Volume per atom, density and band gap of crystals of three elements

The table gives the volume per atom, density and band gap calculated for 16 crystals of three elements. The calculations were performed with VASP at the SCAN+rVV10 level. The mean atomic mass in the table is not a result of the calculations but follows directly from the chemical formula.

```
crystal	structure	volume per atom (Å³)	density (g/cm³)	band gap (eV)	mean atomic mass (u)
Ti3TaSi8	C222	14.004	5.4	0.0	45.8
RuWO4	Cmmm	10.815	8.9	0.0	58.2
WMoSi4	P4/mmm	13.268	8.2	0.0	65.4
SiPbP2	I-42d	22.301	5.5	0.0	74.3
MgPt2W	P4/mmm	14.872	16.7	0.0	149.6
HgSnS2	P3m1	26.940	5.9	0.5	95.9
BeSnAs2	I-42d	22.000	5.2	0.8	69.4
HgCN2	R-3m	13.947	7.2	0.9	60.2
Al2GaSb3	Imm2	28.990	4.7	0.9	81.5
Sn2SeS3	R-3m	24.141	4.7	1.0	68.8
ZnCd2Te3	Imm2	32.084	5.8	1.1	112.2
Zr3HfS8	P-3m1	22.776	4.3	1.2	59.1
ZrTiO4	Pmma	12.804	4.4	2.5	33.8
LaVO4	I4_1/amd	15.013	4.7	3.4	42.3
CaHF	P4_222	13.264	2.5	3.7	20.0
Li2HfF6	P-31m	10.457	5.4	8.3	34.0
```

A larger band gap is generally accompanied by a lower density, although the trend is not strict. A deviation is observed for HgCN2 compared with Ti3TaSi8. Its band gap is larger (0.9 eV against 0.0 eV), but its density (7.2 g/cm³) is higher than that of Ti3TaSi8 (5.4 g/cm³). The trend is not followed by ZnCd2Te3 and BeSnAs2 either. With 1.1 eV, ZnCd2Te3 has the larger band gap of the two (compared with 0.8 eV for BeSnAs2), but its density of 5.8 g/cm³ is higher than that of BeSnAs2, 5.2 g/cm³.